**Calculated density, formation energy and band gap for crystals of 5 elements**

Each of the 7 crystals of 5 elements in the table has its density, formation energy and band gap listed, as calculated with PBEsol in VASP.

```
crystal	structure	density (g/cm³)	formation energy (eV/atom)	band gap (eV)
AlGaInSbN2	Cm	5.97	-0.3800	0.0
CsRb3Li2In2Cl12	R3m	3.32	-1.6930	3.3
Al5In3Bi2Sb4P2	Cm	5.13	-0.0623	0.0
Y6Sc4GaInN12	C2/m	5.71	-1.5418	0.4
NaLiSc2Hf4O12	Pm	7.36	-3.3569	4.1
ScGaInBN4	P2/m	4.82	-0.5552	1.3
Al3GaIn2Sb3As3	Cm	4.87	-0.1636	0.0
```

- Of all entries, Al5In3Bi2Sb4P2 has the highest formation energy (−0.0623 eV/atom) and NaLiSc2Hf4O12 the lowest formation energy (−3.3569 eV/atom).
- The formation energy and the band gap tend to move in opposite directions: a higher formation energy usually comes with a smaller band gap.
- ScGaInBN4 and Y6Sc4GaInN12 go against this. The formation energy is −0.5552 eV/atom for ScGaInBN4 and −1.5418 eV/atom for Y6Sc4GaInN12, while the band gap is 1.3 eV for ScGaInBN4 and 0.4 eV for Y6Sc4GaInN12, so ScGaInBN4 has the larger band gap despite its higher formation energy.
- Of the crystals in the table, 3 contain antimony. Their mean formation energy is −0.2020 eV/atom, and that of the others is −1.7867 eV/atom.